## Comparing defect formation energy and density of states near the Fermi level in boron interstitials

Using VASP 6.6.1 with PBEsol, the defect formation energy and density of states near the Fermi level were calculated for 11 boron interstitials. The table below shows what came out.

\begin{tabular}{lrrrr}
\hline
crystal & crystal structure & defect & defect formation energy (eV) & DOS within 0.4 eV of the Fermi level (states/eV per atom) \\
\hline
Al4Ga & C2/m & B interstitial, cell of 36 atoms & 1.183 & 0.39 \\
HfZn2 & cubic Laves & B interstitial, cell of 25 atoms & 1.357 & 0.74 \\
TiSi & Pnma & B interstitial, cell of 33 atoms & 1.317 & 0.42 \\
Nb2CN & P-3m1 & B interstitial, cell of 49 atoms & 2.350 & 0.36 \\
LiZnPt6 & P4/mmm & B interstitial, cell of 33 atoms & 0.618 & 0.69 \\
Nb3In & Pm-3n & B interstitial, cell of 33 atoms & 1.249 & 1.09 \\
ZrN & rock salt & B interstitial, cell of 33 atoms & 3.930 & 0.29 \\
Sb & R-3m & B interstitial, cell of 33 atoms & 2.729 & 0.38 \\
AgAu2Pt3 & Amm2 & B interstitial, cell of 37 atoms & 0.001 & 0.47 \\
MoN & P6\_3/mmc & B interstitial, cell of 33 atoms & 3.791 & 0.36 \\
NbC & I4/mmm & B interstitial, +1.6\% biaxial strain in the (001) plane, cell of 33 atoms & 2.478 & 0.36 \\
\hline
\end{tabular}

Of all the crystals in the table, the B interstitial in ZrN has the highest defect formation energy, at 3.930 eV, and the B interstitial in AgAu2Pt3 has the lowest defect formation energy, at 0.001 eV. There is a tendency in the table: where the density of states near the Fermi level is higher, the defect formation energy is usually lower. It is a tendency, not a strict law, so some crystals may not follow it. The B interstitial in HfZn2 does not follow this pattern. Its density of states near the Fermi level of 0.74 states/eV per atom is higher than the 0.39 states/eV per atom of the B interstitial in Al4Ga, yet its defect formation energy, 1.357 eV, is higher than that of the B interstitial in Al4Ga (1.183 eV). Let us look at one more case that does not follow the pattern. For the B interstitial in Nb3In the density of states near the Fermi level is 1.09 states/eV per atom and for the B interstitial in AgAu2Pt3 it is 0.47 states/eV per atom, so the B interstitial in Nb3In has the higher density of states near the Fermi level. Even so, its defect formation energy of 1.249 eV is higher than the value of 0.001 eV for the B interstitial in AgAu2Pt3. We can split the table into two groups. The 3 crystals that contain nitrogen have an average defect formation energy of 3.357 eV, and the other crystals average 1.367 eV.